# Table: ionisation energy, electron affinity and minimum direct gap of films with (110) faces that contain tellurium

This table holds the calculated ionisation energy, electron affinity and minimum direct gap of 10 films with (110) faces that contain tellurium. The calculations were done in GPAW 26.7.0 at the HSE06@PBE level. For the geometry, we used structures that had already been relaxed with PBE.

| crystal | crystal structure | film | ionisation energy (eV) | electron affinity (eV) | minimum direct gap (eV) |
|---|---|---|---|---|---|
| Cd2TeS(110) | – | 9 Å, S at the surface | 5.97 | 4.41 | 1.6 |
| PbTe(110) | rock salt | 9.3 Å | 5.09 | 3.68 | 1.5 |
| Na2Ag4Te3(110) | – | 8 Å, Ag at the surface | 5.78 | 4.83 | 1.1 |
| Hg3Te2Se(110) | – | 14 Å, Se at the surface | 5.51 | 5.01 | 0.5 |
| HgTe(110) | – | 7 Å, Te at the surface | 5.35 | 4.06 | 1.3 |
| LiInTe2(110) | I-42d | 6.9 Å | 5.97 | 3.58 | 2.4 |
| MgZnTe2(110) | Pmc2_1 | 11.6 Å | 6.00 | 3.28 | 2.7 |
| ZnTe(110) | – | 9 Å, Te at the surface | 5.73 | 3.20 | 2.5 |
| BaTe(110) | rock salt | 12.5 Å | 4.33 | 2.36 | 2.0 |
| SnPbTe2(110) | P4/mmm | 13.0 Å | 4.41 | 3.33 | 1.1 |

- On the whole, a larger minimum direct gap tends to come with a smaller electron affinity.
- An exception: Cd2TeS(110) has a minimum direct gap of 1.6 eV and SnPbTe2(110) one of 1.1 eV, so the minimum direct gap of Cd2TeS(110) is larger. Even so, the electron affinity of Cd2TeS(110) (4.41 eV) is larger than that of SnPbTe2(110) (3.33 eV).
- Looking at the minimum direct gap column, the values range from 0.5 eV for Hg3Te2Se(110) up to 2.7 eV for MgZnTe2(110).